Calculated values (PET-MAD-S 1.6, UPET) of the elastic constant C44, elastic constant C11, volume per atom and formation energy for 12 crystals that contain carbon follow.

| crystal | structure | C44 (GPa) | C11 (GPa) | volume per atom (Å³) | formation energy (eV/atom) |
|---|---|---|---|---|---|
| Ge2Sn3PbC2 | R3m | 7.2 | 100 | 22.6 | 0.736 |
| BaPd2CS | P4mm | 14.1 | 48 | 18.8 | −0.326 |
| Sc6GaBiC2 | P4/mmm | 64.4 | 207 | 18.3 | −0.851 |
| SnPbC2 | P3m1 | 60.6 | 202 | 17.3 | 1.092 |
| MgSn3C4N8 | R-3m | 16.8 | 86 | 14.8 | −0.034 |
| AlWC2 | P3m1 | 87.6 | 275 | 12.5 | 0.182 |
| ZrSi2C3 | P6_3mc | 15.1 | 331 | 12.3 | −0.105 |
| Hf3Nb2C5 | I4/mmm | 142.4 | 481 | 11.9 | −0.961 |
| RuWC | R3m | 133.2 | 448 | 11.6 | 0.182 |
| ZrTa4C5 | R-3m | 203.3 | 440 | 11.5 | −0.808 |
| Hf2Ti2C3N | R3m | 186.8 | 465 | 11.2 | −1.331 |
| ZrW2C3 | P-3m1 | 203.7 | 473 | 11.1 | −0.245 |

The highest elastic constant C44 in the table belongs to ZrW2C3 (203.7 GPa), the lowest to Ge2Sn3PbC2 (7.2 GPa). The tendency is clear but not strict: a larger volume per atom usually means a lower elastic constant C44. Compare Sc6GaBiC2 with ZrSi2C3: volume per atom 18.3 Å³ against 12.3 Å³, elastic constant C44 64.4 GPa against 15.1 GPa. The volume per atom of Sc6GaBiC2 is larger, yet its elastic constant C44 is higher. Averaged over the 3 crystals that contain tin, the elastic constant C44 is 28.2 GPa. For the remaining crystals it is 116.7 GPa.